## Calculated work function and density of states near the Fermi level of films that contain germanium

In the following table, 8 films that contain germanium are compared by their work function and density of states near the Fermi level, each value calculated with PBE in SIESTA. Prior to the calculations reported here, each structure was relaxed with PBEsol.

```
crystal,crystal structure,film,work function (eV),DOS within 0.2 eV of the Fermi level (states/eV per atom)
Cu2GeSe4(101),I-42m,4.8 Å,5.51,0.9
Ta3Nb3Ge2C4(10-10),–,"8 Å, Ge at the surface",4.92,0.7
Ge3Pb(11-20),P3m1,6.3 Å,4.61,0.5
ZnCoRuGe(110),F-43m,6.2 Å,4.44,1.0
W2SiGe(11-20),P-6m2,9.4 Å,4.39,0.5
NiGe(100),Pnma,5.3 Å,4.36,0.6
GeP3(10-11),R-3m,10.3 Å,4.35,0.3
LiGe(001),I4_1/amd,17.1 Å,3.11,0.2
```

Among these crystals, the largest work function belongs to Cu2GeSe4(101) (5.51 eV) and the smallest work function to LiGe(001) (3.11 eV). On the whole, a higher density of states near the Fermi level goes with a larger work function in this table. Against this trend, ZnCoRuGe(110) has a higher density of states near the Fermi level than Ta3Nb3Ge2C4(10-10) (1.0 states/eV per atom and 0.7 states/eV per atom), but a work function that is smaller, 4.44 eV as opposed to 4.92 eV.